**Calculated change in volume per atom and distance to the site's neighbours of point defects in crystals that contain gallium**

The table reports change in volume per atom and distance to the site's neighbours for 12 point defects in crystals that contain gallium. These values were not measured but calculated, with SevenNet-0 in SevenNet.

<table>
<tr><th>crystal</th><th>crystal structure</th><th>defect</th><th>change in volume (%)</th><th>mean distance to neighbours (Å)</th></tr>
<tr><td>Al3Ga2</td><td>C2/m</td><td>Li-doped, cell of 30 atoms</td><td>-0.3</td><td>2.90</td></tr>
<tr><td>Ga2PN</td><td>P3m1</td><td>11.1% S, −4.5% biaxial strain in the (0001) plane</td><td>-0.1</td><td>2.37</td></tr>
<tr><td>Sr6GaN5</td><td>P6_3/mcm</td><td>O-doped, cell of 24 atoms</td><td>0.0</td><td>1.97</td></tr>
<tr><td>AlGaCu2S4</td><td>I-4</td><td>Ge-doped, cell of 32 atoms</td><td>0.6</td><td>2.37</td></tr>
<tr><td>AlGaO3</td><td>R32</td><td>F-doped, cell of 40 atoms</td><td>0.9</td><td>2.10</td></tr>
<tr><td>GaP</td><td>zinc blende</td><td>3.7% Bi</td><td>1.2</td><td>2.66</td></tr>
<tr><td>GaAlP2</td><td>P3m1</td><td>Hg-doped, cell of 36 atoms</td><td>1.2</td><td>2.54</td></tr>
<tr><td>Ga3InO6</td><td>R3</td><td>16.7% Zn</td><td>1.7</td><td>2.12</td></tr>
<tr><td>Al2GaN3</td><td>P3m1</td><td>16.7% C</td><td>2.8</td><td>1.98</td></tr>
<tr><td>Ga3In4As6P</td><td>R3m</td><td>25% Pb</td><td>3.1</td><td>2.85</td></tr>
<tr><td>Al3GaO6</td><td>R3</td><td>8.33% Zr</td><td>3.7</td><td>2.11</td></tr>
<tr><td>GaAlN2</td><td>P-4m2</td><td>12.5% Si</td><td>12.0</td><td>2.29</td></tr>
</table>

When the crystals are compared by distance to the site's neighbours, no consistent pattern in the change in volume per atom emerges. Values of the change in volume per atom range from -0.3 % for Li-doped Al3Ga2 to 12.0 % for GaAlN2 with 12.5% Si.